# Point defects in crystals that contain iron, with calculated density of states near the Fermi level and maximum atomic spin moment

This page collects calculated values of density of states near the Fermi level and maximum atomic spin moment for 10 point defects in crystals that contain iron. All calculations were carried out in FLEUR MaX-R8.1 with PBEsol. All calculations start from structures relaxed with r2SCAN.

```
crystal     crystal structure                      defect  DOS within 0.4 eV of the Fermi level (states/eV per atom)  max. spin moment of an atom (μB)
HfFe2             cubic Laves                      25% Ta                                                       0.92                              1.88
Fe3Ge                P6_3/mmc                    16.7% Ni                                                       0.83                              2.29
GaFe3              Cu3Au type  Sn-doped, cell of 32 atoms                                                       0.63                              2.38
Fe                        bcc                    12.5% Pd                                                       0.86                              2.73
Fe11Si5                 Pm-3m                      20% Sb                                                       0.92                              2.73
FeCo2Si               Heusler  Sb-doped, cell of 32 atoms                                                       1.14                              2.75
FeCo2Ge               Heusler                      25% Ni                                                       0.88                              2.82
FeNi3              Cu3Au type  Ge-doped, cell of 32 atoms                                                       0.95                              2.90
MnFeCo3Ni3               P4mm                    16.7% Pd                                                       1.22                              2.92
Fe3Ni5Pt4                Pmmm                      25% Zn                                                       0.93                              3.08
```

The highest density of states near the Fermi level in the table belongs to MnFeCo3Ni3 with 16.7% Pd (1.22 states/eV per atom), and the lowest to Sn-doped GaFe3 (0.63 states/eV per atom). In general, the density of states near the Fermi level rises with the maximum atomic spin moment, though not in every case.

The trend does not hold for Fe with 12.5% Pd and HfFe2 with 25% Ta. Although the maximum atomic spin moment of Fe with 12.5% Pd is larger (2.73 μB compared with 1.88 μB), its density of states near the Fermi level of 0.86 states/eV per atom is lower than the 0.92 states/eV per atom of HfFe2 with 25% Ta. For Fe with 12.5% Pd the maximum atomic spin moment is 2.73 μB and the density of states near the Fermi level 0.86 states/eV per atom. For Sb-doped FeCo2Si the values are 2.75 μB and 1.14 states/eV per atom, so only the density of states near the Fermi level differs appreciably.